**Lattice parameter c, formation energy and effective electron mass of crystals of space group Pmc2_1 that contain nitrogen**

We consider 6 crystals of space group Pmc2_1 that contain nitrogen. Their lattice parameter c, formation energy and effective electron mass were calculated at the PBE level with VASP 6.6.1 and are listed in the table.

| crystal | c (Å) | formation energy (eV/atom) | electron mass (mₑ) |
|---|---|---|---|
| ScGaN2 | 5.22 | -1.012 | 0.32 |
| GaAlN2 | 5.14 | -0.936 | 0.24 |
| YGaN2 | 5.29 | -0.911 | 0.24 |
| Al2PN | 5.65 | -0.833 | 0.24 |
| AlGaPN | 5.76 | -0.547 | 0.21 |
| GaInN2 | 5.52 | -0.156 | 0.05 |

The largest lattice parameter c in the table belongs to AlGaPN (5.76 Å), and the smallest to GaAlN2 (5.14 Å). In general, the formation energy is higher where the lattice parameter c is larger, with some exceptions. Compared with GaAlN2, ScGaN2 has a larger lattice parameter c (5.22 Å versus 5.14 Å) but a formation energy that is lower (-1.012 eV/atom versus -0.936 eV/atom), contrary to the general tendency.